# Calculated minimum direct gap and ionisation energy of films that contain potassium

The minimum direct gap and ionisation energy given here for 8 films that contain potassium are calculated values, obtained with PBE in GPAW.

| crystal | crystal structure | film | minimum direct gap (eV) | ionisation energy (eV) |
|---|---|---|---|---|
| KNaY2F8(11-20) | – | 8 Å, Na at the surface | 6.5 | 7.9 |
| KYF4(11-20) | – | 8 Å, K at the surface | 6.4 | 7.6 |
| CsKY2F8(11-20) | – | 8 Å, Cs at the surface | 6.4 | 7.4 |
| KClO4(001) | Pnma | 7.4 Å | 5.6 | 7.4 |
| K3Ag2Cl5(110) | – | 11 Å, Ag at the surface | 2.3 | 7.0 |
| CsKH2(001) | – | 11 Å, Cs at the surface | 2.3 | 1.9 |
| K2PdCl6(111) | Fm-3m | 5.7 Å | 1.5 | 6.9 |
| K3P(0001) | P6_3/mmc | 20.3 Å | 0.3 | 2.1 |

With 6.5 eV, the minimum direct gap of KNaY2F8(11-20) is the largest in the table. That of K3P(0001), 0.3 eV, is the smallest. As a rule, crystals whose minimum direct gap is larger also have a higher ionisation energy. One departure is seen for CsKH2(001), whose minimum direct gap of 2.3 eV is larger than the 1.5 eV of K2PdCl6(111), while its ionisation energy of 1.9 eV is lower than the 6.9 eV of K2PdCl6(111).